**Calculated formation energy, mean nearest-neighbour distance and maximum zone-centre phonon frequency without LO shift for crystals that contain potassium**

All values of formation energy, mean nearest-neighbour distance and maximum zone-centre phonon frequency without LO shift in this table come from MACE-MPA-0 calculations performed with MACE on 13 crystals that contain potassium. Whether each of these crystals can actually be made is not shown by such calculations. Some are known only on paper.

```
crystal                   formation energy (eV/atom)  mean nearest-neighbour distance (Å)  max. phonon at Γ, no LO shift (cm⁻¹)
K2SnI6 (P4/mnc)                              -1.0109                                3.103                                   146
KGaSeO (Pmm2)                                -1.2594                                2.241                                   438
KSc2TaO6 (P4mm)                              -3.0114                                2.082                                   759
KNb2BiO6 (Pmm2)                              -2.2180                                2.150                                   477
KHf2BiO6 (C2/m)                              -2.7302                                2.100                                   731
KNaO (half-Heusler)                          -1.1369                                2.651                                   229
K2NbBr3Cl3 (R3m)                             -1.5917                                2.752                                   284
KHf2SbO6 (I-42m)                             -2.7323                                2.188                                   749
KScHf2O6 (I-42m)                             -3.2818                                2.161                                   780
KYHf2Te6 (Amm2)                              -0.8085                                2.937                                   160
KPbAs (P6_3/mmc)                             -0.1873                                3.168                                   111
KLi2AuO2 (Imm2)                              -1.0600                                2.075                                   724
KBiO3 (cubic perovskite)                     -1.2437                                2.332                                   491
```

Of all entries, KLi2AuO2 has the smallest mean nearest-neighbour distance at 2.075 Å, whereas KPbAs reaches 3.168 Å, the largest mean nearest-neighbour distance listed. In most cases, a higher maximum zone-centre phonon frequency without LO shift goes together with a smaller mean nearest-neighbour distance. This does not hold for KScHf2O6 compared with KLi2AuO2. With a higher maximum zone-centre phonon frequency without LO shift, 780 cm⁻¹ versus 724 cm⁻¹, KScHf2O6 nonetheless has a larger mean nearest-neighbour distance, 2.161 Å versus 2.075 Å.